# Calculated surface energy, net spin moment per atom, mean nearest-neighbour distance and density of states near the Fermi level of films with (11-20) faces

In this section I turn to 7 films with (11-20) faces. Their surface energy, net spin moment per atom, mean nearest-neighbour distance and density of states near the Fermi level, as listed below, come from calculations with PBEsol that I carried out in Quantum ESPRESSO 7.5.

```
crystal	crystal structure	film	surface energy (J/m²)	net moment per atom (μB)	mean nearest-neighbour distance (Å)	DOS within 0.2 eV of the Fermi level (states/eV per atom)
MnBi(11-20)	NiAs type	6.3 Å	0.952	1.806	2.787	0.52
FePd(11-20)	R-3m	9.3 Å	2.028	1.627	2.543	0.87
FeCu(11-20)	R-3m	4.9 Å	2.275	1.381	2.378	0.90
CoNi(11-20)	WC type	6.1 Å	2.924	1.273	2.369	1.38
Sc2V(11-20)	P-6m2	7.0 Å	1.623	0.622	2.761	1.23
Al2Co(11-20)	CdI2 type	4.1 Å	1.764	0.323	2.366	0.90
TiN(11-20)	WC type	10.1 Å	2.556	0.001	2.043	0.66
```

No crystal in the table exceeds MnBi(11-20) in net spin moment per atom (1.806 μB), and none falls below TiN(11-20) (0.001 μB). A larger net spin moment per atom goes, in most cases, with a larger mean nearest-neighbour distance. Consider FeCu(11-20) and Sc2V(11-20). The net spin moment per atom is 1.381 μB for FeCu(11-20) and 0.622 μB for Sc2V(11-20), so FeCu(11-20) has the larger net spin moment per atom. Its mean nearest-neighbour distance, however, is smaller: 2.378 Å, as against 2.761 Å.